## Point defects in crystals that contain germanium: maximum atomic spin moment, distance to the site's neighbours and change in volume per atom

For 13 point defects in crystals that contain germanium, the maximum atomic spin moment, distance to the site's neighbours and change in volume per atom were calculated with VASP 6.6.1 at the PBEsol level and are given in the table.

\begin{tabular}{lrrrrr}
\hline
crystal & crystal structure & defect & max. spin moment of an atom (μB) & mean distance to neighbours (Å) & change in volume (\%) \\
\hline
MnGeO3 & R-3 & Sb-doped, cell of 40 atoms & 4.384 & 2.1275 & 2.6 \\
LiTaGeO5 & C2/c & Co-doped, cell of 32 atoms & 1.981 & 2.0214 & -0.2 \\
MnAlGe & P4/nmm & Sb-doped, cell of 24 atoms & 1.835 & 2.7212 & 2.1 \\
ZnGeO3 & R-3 & Cu-doped, cell of 40 atoms & 0.623 & 2.0154 & -0.2 \\
Si3Ge3N8 & P-6 & 6.25\% C & 0.357 & 1.8230 & 1.5 \\
SiGeN2O & P2\_1 & 25\% S & 0.274 & 2.3088 & 16.1 \\
SiGeO4 & Cm & 25\% B & 0.269 & 1.4628 & -6.5 \\
MgGeN2 & P3m1 & 11.1\% Ga, +1.6\% biaxial strain in the (0001) plane & 0.237 & 1.8530 & 0.2 \\
GeO2 & P3\_221 & 11.1\% Bi & 0.193 & 2.1079 & 5.1 \\
Ba2ZnGe2O7 & P-42\_1m & Al-doped, cell of 24 atoms & 0.157 & 1.7664 & -0.4 \\
Zr3Ge3N8 & C2 & Al-doped, cell of 28 atoms & 0.100 & 1.9554 & 0.3 \\
SiGeSnN4 & I2\_12\_12\_1 & Al-doped, cell of 28 atoms & 0.069 & 1.8818 & -2.1 \\
Ge2SiN4 & I-42d & Al-doped, cell of 28 atoms & 0.063 & 1.8658 & 0.2 \\
\hline
\end{tabular}

The distance to the site's neighbours and the change in volume per atom tend to increase together: crystals with a larger distance to the site's neighbours mostly have a larger change in volume per atom. Co-doped LiTaGeO5 has a larger distance to the site's neighbours than Si3Ge3N8 with 6.25% C (2.0214 Å against 1.8230 Å), but its change in volume per atom is smaller (-0.2 % against 1.5 %).